Here we compare 9 crystals of three elements by their formation energy, minimum direct gap and minimum optical phonon frequency. The values are not measured but calculated, with r2SCAN in the unnamed code.

```
crystal	structure	formation energy (eV/atom)	minimum direct gap (eV)	min. optical phonon at Γ (cm⁻¹)
HgZnTe2	P3m1	-0.353	0.391	26
AgBSe2	I-42d	-0.129	2.144	27
MgCdTe2	Pmc2_1	-0.811	2.063	30
Al3InSb4	R3m	-0.249	1.199	35
Sr3Si2As4	C2/c	-1.011	1.249	58
ScIn3N4	P3m1	-0.546	0.882	68
KNa2Cl3	Immm	-2.116	5.723	72
Al5InN6	P3m1	-1.305	1.877	79
InHO2	Pmn2_1	-1.576	2.545	106
```

The highest formation energy in the table belongs to AgBSe2, at -0.129 eV/atom, and the lowest to KNa2Cl3, at -2.116 eV/atom. Crystals with a higher formation energy mostly have a lower minimum optical phonon frequency. The tendency has exceptions. One is AgBSe2, which has a higher formation energy than HgZnTe2 (-0.129 eV/atom against -0.353 eV/atom) but a minimum optical phonon frequency of 27 cm⁻¹, higher than the 26 cm⁻¹ of HgZnTe2.